Table of gap between filled and empty levels and maximum atomic spin moment for point defects in crystals that contain yttrium

The table lists gap between filled and empty levels and maximum atomic spin moment for 6 point defects in crystals that contain yttrium, calculated with WC in GPAW 26.7.0. Relaxation of the structures was done earlier with r2SCAN.

| crystal | crystal structure | defect | gap between filled and empty levels (eV) | max. spin moment of an atom (μB) |
|---|---|---|---|---|
| YTaSi2O8 | I-4 | Si vacancy (site 1 of 2), cell of 23 atoms | 0.11 | 0.43 |
| YNbO4 | C2/c | 12.5% N | 0.41 | 0.25 |
| LaY2AlO6 | R3 | 16.7% N | 0.63 | 0.26 |
| YInO3 | R32 | In vacancy, cell of 29 atoms | 0.00 | 0.32 |
| YAsO4 | I4_1/a | Hf-doped, cell of 24 atoms | 0.39 | 0.23 |
| Y4MgZnS8 | F-43m | 12.5% P | 0.00 | 0.23 |

Sorting by the maximum atomic spin moment gives no clear trend in the gap between filled and empty levels.